Gap between filled and empty levels and maximum atomic spin moment of point defects in crystals that contain silicon

Calculated gap between filled and empty levels and maximum atomic spin moment for 10 point defects in crystals that contain silicon follow. Method: HSE06, program: VASP 6.6.1. All structures were relaxed with r2SCAN before these calculations.

| crystal | crystal structure | defect | gap between filled and empty levels (eV) | max. spin moment of an atom (μB) |
|---|---|---|---|---|
| ZrSiO4 | I4_1/amd | Ta-doped, cell of 48 atoms | 2.17 | 0.78 |
| SiS2 | I-42d | Mn-doped, cell of 24 atoms | 0.00 | 3.58 |
| ScNbSi2O8 | I-4m2 | Fe-doped, cell of 36 atoms | 0.00 | 3.43 |
| TiSiO4 | F-43m | Nb-doped, cell of 24 atoms | 0.00 | 0.66 |
| Hf2TiSiO8 | Cmm2 | O vacancy (site 3 of 4), cell of 23 atoms | 2.12 | 0.88 |
| CdCu2SiS4 | Pmn2_1 | As-doped, cell of 32 atoms | 0.63 | 0.22 |
| SnSiO4 | Cmmm | Si vacancy, cell of 23 atoms | 0.00 | 0.55 |
| SiGe2SnO8 | P2 | Ge vacancy (site 2 of 2), cell of 23 atoms | 1.15 | 0.73 |
| In2Si2O7 | C2/m | As-doped, cell of 44 atoms | 1.97 | 0.38 |
| SiGe5N8 | I-4 | 6.25% O | 1.01 | 0.35 |

At the top of the maximum atomic spin moment range is Mn-doped SiS2 with 3.58 μB. At the bottom is As-doped CdCu2SiS4 with 0.22 μB. The table gives no clear connection between maximum atomic spin moment and gap between filled and empty levels.